### Computed distance to the site's neighbours, change in volume per atom and substitution energy for a set of cadmium-doped crystals

The table below gives the distance to the site's neighbours, change in volume per atom and substitution energy for 10 cadmium-doped crystals. All values were obtained from PBE calculations carried out in the unnamed code.

```
crystal,crystal structure,defect,mean distance to neighbours (Å),change in volume (%),substitution energy (eV)
ScAlIn2N4,P2/m,"Cd-doped, −1% biaxial strain in the (001) plane, cell of 32 atoms",2.3354,0.10,1.695
TiAl6Pt2,I4/mmm,"Cd-doped, cell of 36 atoms",2.7052,1.01,1.363
In3SbAs2,Pm,"Cd-doped, cell of 24 atoms",2.7083,-0.43,0.495
In7Sb3As4,C2,"Cd-doped, cell of 28 atoms",2.7244,-0.28,0.560
AlIr,P3m1,"Cd-doped, −3% biaxial strain in the (0001) plane, cell of 32 atoms",2.7482,1.11,2.194
LiAgCl2,C2/m,"Cd-doped, cell of 32 atoms",2.9181,4.55,3.090
ScGaInSb3,I4mm,"Cd-doped, cell of 30 atoms",3.0137,-0.54,0.149
ScBAs2,Cm,"Cd-doped, cell of 36 atoms",3.0840,1.56,2.791
Mg6AlSn,P-6m2,"Cd-doped, cell of 24 atoms",3.1422,0.09,0.038
NaAu2,cubic Laves,"Cd-doped, cell of 24 atoms",3.3145,-0.59,0.656
```

The substitution energy and the change in volume per atom are positively correlated: where the substitution energy is higher, the change in volume per atom is usually larger too. This trend is not without exceptions. Cd-doped NaAu2 has a higher substitution energy than Cd-doped Mg6AlSn (0.656 eV against 0.038 eV), yet its change in volume per atom is smaller (-0.59 % against 0.09 %). The change in volume per atom ranges from -0.59 % for Cd-doped NaAu2 to 4.55 % for Cd-doped LiAgCl2. The 4 crystals that contain indium have a mean change in volume per atom of -0.29 %, compared with 1.29 % for the remaining crystals. The defects were treated as neutral, and their energies are referenced to atoms exchanged with the pure elements.